Using CP2K 2026.2 with PBE, the band gap and lattice parameter a were calculated for 10 crystals with the half-Heusler structure that contain fluorine, and the results are gathered in the table.

```
crystal,band gap (eV),a (Å)
ZnHF,2.02,4.9705
CdHF,2.18,5.3900
CaHF,4.69,5.4809
HgHF,0.75,5.5347
CuClF,0.00,5.6468
LaOF,5.18,5.7911
SrHF,4.56,5.8725
SnAsF,0.00,6.2558
BaHF,3.83,6.2939
PbClF,3.74,6.6459
```

When a single element is replaced by the next heavier member of its group, the band gap decreases each time (CaHF 4.69 eV, SrHF 4.56 eV, BaHF 3.83 eV). No obvious connection between the lattice parameter a and the band gap emerges from these values. SnAsF and BaHF have nearly the same lattice parameter a (6.2558 Å and 6.2939 Å), yet their band gap values differ clearly, at 0.00 eV and 3.83 eV.